Crystals of space group Cm: effective hole mass, band gap and mean nearest-neighbour distance

The table below gives calculated effective hole mass, band gap and mean nearest-neighbour distance for 6 crystals of space group Cm, obtained with PBEsol as implemented in VASP 6.6.1.

```json
[
  {"crystal": "Mg6Te4SeS", "hole mass (mₑ)": 0.30, "band gap (eV)": 0.4, "mean nearest-neighbour distance (Å)": 2.791},
  {"crystal": "Zn3CdTe4", "hole mass (mₑ)": 0.17, "band gap (eV)": 1.0, "mean nearest-neighbour distance (Å)": 2.645},
  {"crystal": "Zn3Cd3Te5Se", "hole mass (mₑ)": 0.13, "band gap (eV)": 0.3, "mean nearest-neighbour distance (Å)": 2.632},
  {"crystal": "Al7As3P4", "hole mass (mₑ)": 0.30, "band gap (eV)": 1.3, "mean nearest-neighbour distance (Å)": 2.388},
  {"crystal": "Al3Ga5As4P4", "hole mass (mₑ)": 0.19, "band gap (eV)": 1.2, "mean nearest-neighbour distance (Å)": 2.383},
  {"crystal": "HfTi2Pb3O9", "hole mass (mₑ)": 0.52, "band gap (eV)": 2.1, "mean nearest-neighbour distance (Å)": 2.022}
]
```

At 2.1 eV, the band gap of HfTi2Pb3O9 is the largest in the table, whereas that of Zn3Cd3Te5Se, at 0.3 eV, is the smallest. In most cases, the entries with a larger mean nearest-neighbour distance are those with a smaller band gap. Mg6Te4SeS and Zn3Cd3Te5Se go against this tendency. The mean nearest-neighbour distance of Mg6Te4SeS is larger (2.791 Å compared with 2.632 Å), but its band gap, at 0.4 eV, is larger than the 0.3 eV of Zn3Cd3Te5Se. Taking only the 3 crystals that contain tellurium, the mean band gap comes to 0.6 eV. The other crystals give a mean of 1.5 eV.